# Computed band gaps of crystals that contain oxygen

For 7 crystals that contain oxygen, we calculated the band gaps with RPBE, using Quantum ESPRESSO 7.5. The results are given below. Structural relaxation had been carried out with r2SCAN before the present calculations. The column of mean atomic mass is determined by the formula, not by the calculations.

```
crystal	structure	band gap (eV)	mean atomic mass (u)
Ag2O3	Pn-3m	0.00	53
LiLaHfTiO6	F-43m	2.56	47
Ag2CO3	P6_3/mmc	0.88	46
NaAg3C2O6	P-3m1	0.89	39
MgZn3O4	Pm	1.34	36
HfTiSi2O8	P2	2.62	34
TiO2	Pbcn	2.65	27
```

A larger band gap is, in most cases, accompanied by a lower mean atomic mass. The trend does not hold for LiLaHfTiO6 and NaAg3C2O6. Although the band gap of LiLaHfTiO6 is larger (2.56 eV compared with 0.89 eV), its mean atomic mass is higher, at 47 u against 39 u. For the 3 crystals that contain titanium, the mean band gap is 2.61 eV. The remaining crystals average 0.78 eV.